## Point defects in crystals that contain ruthenium, calculated change in volume per atom and distance to the site's neighbours

Each row gives change in volume per atom and distance to the site's neighbours for one of 8 point defects in crystals that contain ruthenium. The values come from PBE calculations in GPAW.

| crystal | crystal structure | defect | change in volume (%) | mean distance to neighbours (Å) |
|---|---|---|---|---|
| Ru2O3 | C2/c | 16.7% F | 4.09 | 2.22 |
| RuMoN2 | P6_3/mmc | 12.5% Sn | 3.48 | 2.38 |
| Ir3RuO8 | Cmmm | 12.5% F | 2.33 | 2.11 |
| NiRuSi2 | Pmn2_1 | 25% Al | 2.09 | 2.54 |
| RuAs2 | Pnnm | Ir-doped, cell of 24 atoms | 0.42 | 2.51 |
| RuSi | P2_13 | 6.25% Re | 0.35 | 2.72 |
| AlRu | P4/mmm | 25% Ga, +3% biaxial strain in the (001) plane | 0.20 | 2.80 |
| RuSb2 | Pnnm | 25% Fe, −2.4% biaxial strain in the (001) plane | -0.82 | 2.58 |

In most cases, the crystal with the larger distance to the site's neighbours has the smaller change in volume per atom. Ru2O3 with 16.7% F and Ir3RuO8 with 12.5% F go against this tendency. Ru2O3 with 16.7% F has the larger distance to the site's neighbours of the two (2.22 Å against 2.11 Å). Yet its change in volume per atom is larger: 4.09 % against 2.33 %. The largest distance to the site's neighbours is found for AlRu with 25% Ga, with 2.80 Å. The smallest is found for Ir3RuO8 with 12.5% F, with 2.11 Å.